**Films that contain silicon and their calculated density of states near the Fermi level and work function**

The table below lists the density of states near the Fermi level and work function of 9 films that contain silicon, as calculated with WC in GPAW 26.7.0. Before these calculations, the structures were relaxed with a different method, LDA.

| crystal | crystal structure | film | DOS within 0.2 eV of the Fermi level (states/eV per atom) | work function (eV) |
|---|---|---|---|---|
| ZnSiAsP(11-20) | R3m | 5.7 Å | 0.3 | 5.263 |
| Ba3Sc2Si10(11-20) | – | 10 Å, Sc at the surface | 0.5 | 4.669 |
| TiVSi4(010) | Amm2 | 5.1 Å | 0.7 | 4.538 |
| MoSiGe(110) | I4mm | 11.4 Å | 0.5 | 4.276 |
| TiSiGe(010) | Fdd2 | 6.4 Å | 1.0 | 3.989 |
| ZrVSi2(100) | Pmn2_1 | 7.3 Å | 0.8 | 3.988 |
| Ba3La2Si10(11-20) | – | 10 Å, La at the surface | 0.5 | 3.873 |
| Ba3Sr2Si10(11-20) | – | 10 Å, Sr at the surface | 0.3 | 3.557 |
| BaSi2(11-20) | – | 10 Å, Ba at the surface | 0.3 | 3.152 |

In this table, the density of states near the Fermi level and the work function show no clear relation to each other. Averaged over the 4 crystals that contain barium, the work function is 3.813 eV. For the remaining crystals the mean is 4.411 eV. Among these crystals, ZnSiAsP(11-20) has the largest work function and BaSi2(11-20) the smallest.